### Density, volume per atom and formation energy of crystals of three elements

This page lists the density, volume per atom and formation energy of 14 crystals of three elements. I calculated all values with PBE+D3 in CP2K.

| crystal | structure | density (g/cm³) | volume per atom (Å³) | formation energy (eV/atom) |
|---|---|---|---|---|
| RbNa3F4 | Imma | 2.89 | 16.53 | -2.649 |
| AlIn3O6 | R3 | 6.51 | 11.91 | -1.911 |
| Ca3PbO | Pm-3m | 5.04 | 22.64 | -1.648 |
| Rb2SnI6 | Fm-3m | 4.26 | 45.51 | -1.249 |
| Cd2SeS | P3m1 | 5.18 | 26.94 | -0.679 |
| Li7Au2N3 | R-3m | 5.86 | 11.44 | -0.371 |
| BiSb3Se6 | Cm | 6.26 | 27.78 | -0.293 |
| Al4BiAs3 | P3m1 | 4.42 | 25.42 | -0.287 |
| GaAlSb2 | R3m | 4.74 | 29.82 | -0.181 |
| GaAuTe2 | R-3m | 8.90 | 24.35 | -0.147 |
| GaIn2Sb3 | P3m1 | 5.42 | 33.91 | -0.140 |
| TlHg3O2 | Pmma | 9.58 | 24.22 | -0.061 |
| AlBAs2 | P3m1 | 4.23 | 18.40 | -0.019 |
| Si3Ge8C | Pm | 4.56 | 20.57 | 0.224 |

Of all entries, Si3Ge8C has the highest formation energy, at 0.224 eV/atom, and RbNa3F4 has the lowest, at -2.649 eV/atom. Formation energy does not follow volume per atom in any obvious way in these data.